For 13 crystals that contain platinum, the table gives volume per atom and density. The values come from PET-OMat-S calculations run in UPET 0.3.1.

```
crystal     structure  volume per atom (Å³)  density (g/cm³)
Pt2NCl           P4_2                 21.31            8.566
LaPt5          P6/mmm                 18.97           16.253
LiCdPd5Pt      P4/mmm                 15.52           11.324
PtIrW2           Pmm2                 15.35           20.421
PtIrSi2        P2_1/m                 14.93           12.332
Fe2Pd9Pt       P4/mmm                 14.89           11.755
VPd2PtSi4          Pm                 14.79            8.019
CoPd4PtSi3         Pm                 14.05           10.034
NiPt        CsCl type                 13.28           15.869
Cu2Pt            Cmcm                 13.22           13.487
Fe7NiPt8         Cmmm                 13.03           16.012
Fe2Co3Pt         Cmmm                 12.19           10.983
Ni3Pt            C2/m                 12.12           12.717
```

Volume per atom ranges from 12.12 Å³ for Ni3Pt up to 21.31 Å³ for Pt2NCl. Volume per atom does not follow density in any clear way here. Density is the mean atomic mass divided by the volume per atom. With mass in u and volume in Å³, multiplying by 1.6605 gives g/cm³. For the 3 entries that contain nickel, the mean volume per atom comes to 12.81 Å³, while the rest come to 15.52 Å³.